For 15 films that contain tin, the electron affinity, minimum direct gap and ionisation energy were calculated in VASP at the PBE level and are listed in the table.

```
crystal             crystal structure                     film  electron affinity (eV)  minimum direct gap (eV)  ionisation energy (eV)
Ge2Sn3O10(001)                      –   8 Å, Ge at the surface                    6.87                    0.618                    7.37
SnSiO4(110)                  I4_1/amd                    7.0 Å                    6.18                    1.676                    7.86
HgSnCO(11-20)                     R3m                    7.2 Å                    4.68                    0.727                    5.34
Mg2Sn2BiAs3(11-20)                  –   9 Å, Bi at the surface                    4.34                    0.344                    4.68
SiGeSn2(110)                     C2/m         18.3 Å, H-capped                    4.24                    0.311                    4.54
Si2Ge2SnC(100)                   Imm2                    3.8 Å                    4.06                    1.114                    4.89
CdSnBiP(11-20)                    R3m                    4.5 Å                    4.06                    0.871                    4.84
GeSn2C(11-20)                     R3m                    4.0 Å                    4.00                    0.589                    4.50
Si3Sn(10-10)                    P-3m1         14.0 Å, H-capped                    3.99                    0.256                    4.18
SnPb4Se3S2(11-20)                R-3m                    6.5 Å                    3.93                    0.243                    4.09
Ge2SnTe3(11-20)                     –  13 Å, Sn at the surface                    3.90                    0.272                    4.10
SiGe2Sn(001)                     C2/m          7.1 Å, H-capped                    3.75                    0.955                    4.71
GeSnS2(010)                        Cm                    4.0 Å                    3.62                    1.629                    4.90
Si2Sn(110)                       Imma          7.7 Å, H-capped                    3.42                    1.944                    4.94
SnC(110)                  zinc blende          7.2 Å, H-capped                    2.58                    2.030                    4.61
```

- The ionisation energy mostly follows the minimum direct gap. A crystal whose minimum direct gap is larger usually also has a higher ionisation energy.
- Compare SnC(110) and Ge2Sn3O10(001): the minimum direct gap of SnC(110) is larger (2.030 eV against 0.618 eV), while its ionisation energy of 4.61 eV is lower than the 7.37 eV of Ge2Sn3O10(001).
- The minimum direct gap is largest for SnC(110) and smallest for SnPb4Se3S2(11-20), with values of 2.030 eV and 0.243 eV.